## Change in volume per atom, distance to the site's neighbours and substitution energy for point defects in crystals that contain nitrogen

Included here are 11 point defects in crystals that contain nitrogen, each with its change in volume per atom, distance to the site's neighbours and substitution energy. The calculations were carried out in the unnamed code at the PBEsol level.

| crystal | crystal structure | defect | change in volume (%) | mean distance to neighbours (Å) | substitution energy (eV) |
|---|---|---|---|---|---|
| Li5NCl2 | R-3m | Si-doped, cell of 32 atoms | 9.54 | 2.39 | 3.530 |
| ZrNbN2 | P-6m2 | S-doped, cell of 36 atoms | 2.60 | 2.38 | 2.712 |
| VMoN2 | P-6m2 | Sb-doped, cell of 32 atoms | 2.65 | 2.34 | 5.684 |
| YN | rock salt | Zr-doped, cell of 54 atoms | -0.96 | 2.31 | -0.765 |
| Zr5HfN6 | P2/m | C-doped, cell of 24 atoms | 0.66 | 2.27 | 1.668 |
| TaNbN2 | Cmc2_1 | Mo-doped, cell of 32 atoms | -0.50 | 2.21 | 1.361 |
| TaNO | P2_1/c | Hf-doped, cell of 24 atoms | 1.17 | 2.16 | 0.316 |
| Al2InN3 | Cm | O-doped, cell of 36 atoms | 0.37 | 2.02 | -1.701 |
| Al3InN4 | P3m1 | Ge-doped, cell of 32 atoms | 0.74 | 1.91 | 3.343 |
| Mg3WN4 | Pmn2_1 | V-doped, cell of 32 atoms | -1.02 | 1.81 | 1.485 |
| MnCN2 | R-3m | S-doped, cell of 32 atoms | 1.55 | 1.58 | 2.010 |

- Sb-doped VMoN2 has the highest substitution energy of all entries, at 5.684 eV. At the other end is O-doped Al2InN3, with -1.701 eV.
- In most cases, the entries with a higher substitution energy are also those with a larger change in volume per atom.
- V-doped Mg3WN4 and O-doped Al2InN3 go against this tendency. The substitution energy of V-doped Mg3WN4 is higher (1.485 eV compared with -1.701 eV), but its change in volume per atom, at -1.02 %, is smaller than the 0.37 % of O-doped Al2InN3.

All defects are neutral, and their energies refer to atoms exchanged with the pure elements.